The table below contains 9 crystals that contain silicon. For each of them it gives the mean nearest-neighbour distance and c-axis Drude plasma energy, which were calculated with r2SCAN using the unnamed plane-wave code.

```
crystal     structure  mean nearest-neighbour distance (Å)  c-axis Drude plasma energy (eV)
Si3Sn          I4/mmm                               2.8615                            13.00
CaCu2Si2       I4/mmm                               2.5221                             6.56
ZrCo2Si2       I4/mmm                               2.3562                             5.59
Ni2Ir2SiGe       P4mm                               2.3499                             3.79
VWSi4          P4/mmm                               2.5401                             2.70
HfTiSi2        P4/mmm                               2.6153                             2.16
Ti2SiN            R3m                               2.2211                             1.96
WSi2C3           P3m1                               1.9098                             1.76
MoSi2C3          P3m1                               1.9095                             1.24
```

Si3Sn has the largest mean nearest-neighbour distance in this set, 2.8615 Å, while MoSi2C3 has the smallest, 1.9095 Å. Looking at the mean nearest-neighbour distance and the c-axis Drude plasma energy side by side, the two tend to rise together. Compare HfTiSi2 with ZrCo2Si2. Although HfTiSi2 has the larger mean nearest-neighbour distance (2.6153 Å, against 2.3562 Å for ZrCo2Si2), its c-axis Drude plasma energy of 2.16 eV is lower than the 5.59 eV of ZrCo2Si2.